Summary of mean nearest-neighbour distance, minimum optical phonon frequency, density and maximum zone-centre phonon frequency without LO shift in crystals that contain gallium

For 8 crystals that contain gallium, mean nearest-neighbour distance, minimum optical phonon frequency, density and maximum zone-centre phonon frequency without LO shift were calculated with PET-OMat-S in UPET and are tabulated below.

| crystal | mean nearest-neighbour distance (Å) | min. optical phonon at Γ (cm⁻¹) | density (g/cm³) | max. phonon at Γ, no LO shift (cm⁻¹) |
|---|---|---|---|---|
| GaIn3Sb2AsP (Pmm2) | 2.6187 | 43 | 5.19 | 284.1 |
| AlGa2InSb4 (Pmm2) | 2.7167 | 40 | 5.04 | 310.7 |
| Ti3Ga2Pt3B (Amm2) | 2.4590 | 19 | 11.06 | 458.9 |
| Y2ScGaN4 (R-3m) | 2.3033 | 61 | 5.71 | 592.0 |
| Cr2AlGaO6 (R3) | 1.9335 | 199 | 5.00 | 673.3 |
| VGaGeC (R3m) | 2.0450 | 75 | 5.44 | 749.6 |
| GaBO3 (R-3c) | 1.5141 | 197 | 4.78 | 1206.5 |
| CaGa2H2 (P-3m1) | 1.8707 | 66 | 4.17 | 1296.2 |

The minimum optical phonon frequency spans from 19 cm⁻¹ for Ti3Ga2Pt3B to 199 cm⁻¹ for Cr2AlGaO6. Broadly, a crystal with a higher minimum optical phonon frequency has a smaller mean nearest-neighbour distance. One case against the tendency is GaIn3Sb2AsP versus Ti3Ga2Pt3B: minimum optical phonon frequency 43 cm⁻¹ against 19 cm⁻¹, but mean nearest-neighbour distance 2.6187 Å against 2.4590 Å, so the mean nearest-neighbour distance of GaIn3Sb2AsP is larger.